# Crystals that contain carbon: calculated band gaps

Using GPAW at the HSE06@PBE level, the band gaps were computed for 9 crystals that contain carbon, and the table below reports them. The geometries entering the workflow had already been relaxed using PBE, not the method of the property calculations. While the other values are calculated, the mean atomic mass is simply obtained from the chemical formula.

| crystal | structure | mean atomic mass (u) | band gap (eV) |
|---|---|---|---|
| SiCO4 | Cc | 17 | 8.0 |
| MgCdC2O6 | R-3 | 26 | 5.4 |
| Si5GeSnC5 | R3 | 33 | 2.4 |
| Li2Be2CS | P4mm | 13 | 2.3 |
| Si4SnC5 | Imm2 | 29 | 1.7 |
| Si5GeC4 | I-4 | 26 | 1.6 |
| ZnCdC2S6 | R-3 | 39 | 1.4 |
| HfC | zinc blende | 95 | 1.0 |
| CdHgC2S6 | R-3 | 53 | 1.0 |

As a broad tendency, the crystals with a higher mean atomic mass are the ones with a smaller band gap, though not in every case. The tendency does not hold for Si5GeSnC5 and Si5GeC4. Here the crystal with the higher mean atomic mass is Si5GeSnC5 (33 u against 26 u), but the band gap of Si5GeSnC5 (2.4 eV) is larger than that of Si5GeC4 (1.6 eV).